Calculated effective electron mass, effective hole mass and volume per atom for 13 crystals that contain caesium. Method SCAN, program VASP.

| crystal | structure | electron mass (mₑ) | hole mass (mₑ) | volume per atom (Å³) |
|---|---|---|---|---|
| CsSnI2Br | P4/mmm | 0.07 | 0.040 | 45.13 |
| CsPbBr3 | cubic perovskite | 0.22 | 0.164 | 41.41 |
| CsGeI2Br | P4/mmm | 0.09 | 0.052 | 39.33 |
| CsCaBr3 | cubic perovskite | 0.34 | 1.378 | 36.89 |
| CsPbCl3 | cubic perovskite | 0.27 | 0.201 | 35.77 |
| CsAu3Te2 | P-3m1 | 0.29 | 0.719 | 34.99 |
| Cs2PtCl6 | Fm-3m | 0.86 | 3.529 | 29.92 |
| CsGeCl3 | cubic perovskite | 0.17 | 0.087 | 28.98 |
| CsLi2Sb | Heusler | 0.38 | 0.250 | 28.31 |
| CsScF4 | I-4m2 | 2.83 | 5.234 | 20.25 |
| CsGaF4 | I-4m2 | 0.60 | 5.491 | 19.38 |
| CsHF2 | I4/mcm | 0.51 | 2.609 | 17.92 |
| CsKH2F4 | I422 | 0.53 | 2.865 | 15.94 |

Range of volume per atom: from 15.94 Å³ for CsKH2F4 to 45.13 Å³ for CsSnI2Br. Where the effective electron mass is larger, the volume per atom is mostly smaller. CsCaBr3 vs CsGeCl3: the effective electron mass of CsCaBr3 is larger (0.34 mₑ vs 0.17 mₑ), its volume per atom larger (36.89 Å³ vs 28.98 Å³). Contrary to the trend. The 4 crystals that contain fluorine average 18.37 Å³ in volume per atom. The others average 35.64 Å³.

Not all of these crystals are necessarily makeable. This type of calculation does not decide that, and some exist only on paper.